Calculated mean nearest-neighbour distance and formation energy of crystals that contain strontium

Calculations with MACE-MPA-0+D3(BJ), carried out in MACE, yielded the mean nearest-neighbour distance and formation energy of the 13 crystals that contain strontium shown in the table.

| crystal | structure | mean nearest-neighbour distance (Å) | formation energy (eV/atom) |
|---|---|---|---|
| SrTi2PbO6 | P4mm | 2.05 | −2.95 |
| SrZr2PbO6 | P4/mmm | 2.26 | −3.01 |
| SrCaO4 | C2/m | 1.82 | −2.19 |
| Sr2ZrSnO6 | I4/m | 2.18 | −3.01 |
| BaSr2Zr3O9 | P4/mmm | 2.26 | −3.44 |
| BaSrHfTiO6 | F-43m | 2.17 | −3.48 |
| Sr2In2O5 | Ima2 | 2.17 | −2.34 |
| Sr4Bi2O | I4/mmm | 2.86 | −1.59 |
| BaSrZrHfO6 | P4/nmm | 2.24 | −3.53 |
| SrCaTi2O6 | Cmmm | 2.07 | −3.37 |
| Sr2HfPbO6 | P4/m | 2.19 | −2.78 |
| BaSr2Ti3O9 | P4/mmm | 2.13 | −3.36 |
| BaSrZrTiO6 | I-4 | 2.15 | −3.40 |

The largest mean nearest-neighbour distance in the table is found for Sr4Bi2O (2.86 Å), the smallest for SrCaO4 (1.82 Å). In the present data, the mean nearest-neighbour distance and the formation energy are not related in any evident way. Sr2In2O5 and BaSr2Ti3O9 are nearly alike in mean nearest-neighbour distance (2.17 Å and 2.13 Å) yet differ clearly in formation energy (−2.34 eV/atom and −3.36 eV/atom).

Whether each of these crystals can actually be made is not established by such calculations. Some of them are known only on paper.